**Calculated minimum direct gap, electron affinity and ionisation energy of films with (11-20) faces**

This table contains minimum direct gap, electron affinity and ionisation energy of 9 films with (11-20) faces. The values come from HSE06@PBE calculations run in GPAW. Relaxation of the structures had been done separately with PBE.

| crystal | crystal structure | film | minimum direct gap (eV) | electron affinity (eV) | ionisation energy (eV) |
|---|---|---|---|---|---|
| Li4IN(11-20) | R-3m | 3.9 Å | 2.392 | 1.977 | 4.37 |
| SrPbTe2(11-20) | R-3m | 4.7 Å | 2.842 | 2.495 | 5.25 |
| CdS(11-20) | wurtzite | 8.4 Å | 2.688 | 4.109 | 6.80 |
| Al3Sb2As(11-20) | P3m1 | 6.4 Å | 0.791 | 4.694 | 5.39 |
| ZnCdTeSe(11-20) | P3m1 | 4.4 Å | 3.109 | 3.249 | 6.36 |
| GaInAsP(11-20) | R3m | 10.4 Å | 1.585 | 3.871 | 5.44 |
| ZnO(11-20) | wurtzite | 9.9 Å | 2.867 | 4.747 | 7.60 |
| KYS2(11-20) | R-3m | 4.1 Å | 4.084 | 1.958 | 6.04 |
| Cs2O(11-20) | R-3m | 4.2 Å | 1.950 | 1.193 | 3.14 |

Where the electron affinity is larger, the ionisation energy is usually higher too. Al3Sb2As(11-20) and ZnCdTeSe(11-20) do not follow this tendency. Al3Sb2As(11-20) has the larger electron affinity (4.694 eV against 3.249 eV), but its ionisation energy is lower (5.39 eV against 6.36 eV). The electron affinity ranges from 1.193 eV for Cs2O(11-20) to 4.747 eV for ZnO(11-20). Similar electron affinity does not imply similar ionisation energy: Al3Sb2As(11-20) (4.694 eV, 5.39 eV) and ZnO(11-20) (4.747 eV, 7.60 eV) are an example.